Here you find calculated maximum shift of a host atom, outward shift of the neighbours and maximum gap near the Fermi level for 16 point defects in crystals that contain sulfur. The method is r2SCAN, and the program is VASP 6.6.1.

| crystal | crystal structure | defect | max. shift of a host atom (Å) | mean outward shift of neighbours (Å) | max. gap near the Fermi level (eV) |
|---|---|---|---|---|---|
| KNiPS4 | P4_2/mnm | P vacancy, cell of 27 atoms | 1.618 | −0.322 | 0.47 |
| Zr2HfS6 | P-3m1 | S vacancy (next to 3 S and 4 Zr), cell of 35 atoms | 0.667 | −0.161 | 0.99 |
| SnPb4Se3S2 | R-3m | Pb vacancy (site 2 of 2), cell of 29 atoms | 0.287 | 0.119 | 0.59 |
| Mg2BeSeS2 | P3m1 | Mg-on-Be antisite, cell of 24 atoms | 0.240 | 0.202 | 3.10 |
| AlInS3 | R3c | Al vacancy, cell of 29 atoms | 0.238 | 0.090 | 2.02 |
| Pb2TeS | R-3m | S-on-Te antisite, cell of 28 atoms | 0.237 | −0.124 | 0.98 |
| Cd5HgS6 | P3m1 | Cd vacancy (site 3 of 5), cell of 35 atoms | 0.177 | −0.110 | 1.14 |
| Pb3SeS2 | P-3m1 | Pb vacancy (next to 3 S and 3 Se), cell of 23 atoms | 0.166 | 0.128 | 0.73 |
| Cd4TeSeS2 | Pm | Se-on-Te antisite, cell of 32 atoms | 0.138 | −0.135 | 0.83 |
| Cd2SeS | P3m1 | S-on-Cd antisite (next to 4 S), cell of 32 atoms | 0.117 | −0.016 | 0.86 |
| MgPb3S4 | R-3m | Pb vacancy (site 1 of 2), cell of 31 atoms | 0.104 | 0.089 | 0.79 |
| PdS | P4_2/m | Pd vacancy (site 1 of 3), cell of 31 atoms | 0.103 | 0.012 | 0.21 |
| W2MoS6 | – | S-on-Mo antisite, sheet, cell of 36 atoms | 0.102 | 0.063 | 0.61 |
| MoS2 | – | Mo vacancy, sheet, cell of 35 atoms | 0.098 | 0.086 | 0.56 |
| MgS | wurtzite | Mg vacancy, cell of 35 atoms | 0.089 | 0.062 | 3.64 |
| Sc2SO2 | P6_3/mmc | O vacancy, cell of 29 atoms | 0.069 | 0.051 | 1.59 |

The maximum shift of a host atom does not tell you much about the outward shift of the neighbours here. We see no clear trend. Compare the Al vacancy in AlInS3 and the S-on-Te antisite in Pb2TeS. The maximum shift of a host atom is nearly equal (0.238 Å and 0.237 Å). The outward shift of the neighbours, however, is 0.090 Å and −0.124 Å.